Listed below are 19 films with (001) faces with their work function and density of states near the Fermi level, as computed with PBEsol in GPAW. The crystal structures were relaxed beforehand with PBE, a different method from the one used for these values.

\begin{tabular}{lrrrr}
\hline
crystal & crystal structure & film & work function (eV) & DOS within 0.2 eV of the Fermi level (states/eV per atom) \\
\hline
Pt(001) & fcc & 21.8 Å & 5.746 & 1.94 \\
Hf2Cu(001) & I4/mmm & 11.2 Å & 4.050 & 1.81 \\
Pd3Ir2(001) & – & 10 Å, Ir at the surface & 5.796 & 1.65 \\
NbW2(001) & I4/mmm & 14.5 Å & 4.158 & 1.18 \\
Fe(001) & bcc & 14.2 Å & 3.994 & 1.13 \\
Ta2Au(001) & – & 10 Å, Au at the surface & 5.066 & 0.94 \\
TiGe2(001) & Fddd & 8.8 Å & 3.992 & 0.94 \\
Ta2NbSi6(001) & C222 & 6.6 Å & 4.268 & 0.86 \\
TiSiGe(001) & C2/c & 8.7 Å & 3.913 & 0.77 \\
Ga2Co3NiAs2(001) & – & 9 Å, Ni at the surface & 4.671 & 0.74 \\
Ta3Si5Ge(001) & C2 & 13.3 Å & 4.363 & 0.62 \\
WSiGe(001) & Cmcm & 11.6 Å & 4.484 & 0.62 \\
AlPd(001) & P2\_13 & 4.9 Å & 4.653 & 0.54 \\
Mg(001) & fcc & 11.3 Å & 3.562 & 0.51 \\
Zr3Ti2Si10(001) & – & 9 Å, Ti at the surface & 4.650 & 0.42 \\
TaSi2(001) & I4/mmm & 8.2 Å & 4.203 & 0.38 \\
GaHg(001) & P2\_13 & 11.4 Å & 4.243 & 0.31 \\
HfTa2C3(001) & Immm & 14.4 Å & 4.307 & 0.29 \\
YBi(001) & rock salt & 9.5 Å & 3.890 & 0.15 \\
\hline
\end{tabular}

In this table the density of states near the Fermi level and the work function show no clear relation. The density of states near the Fermi level is highest for Pt(001), at 1.94 states/eV per atom, and lowest for YBi(001), at 0.15 states/eV per atom.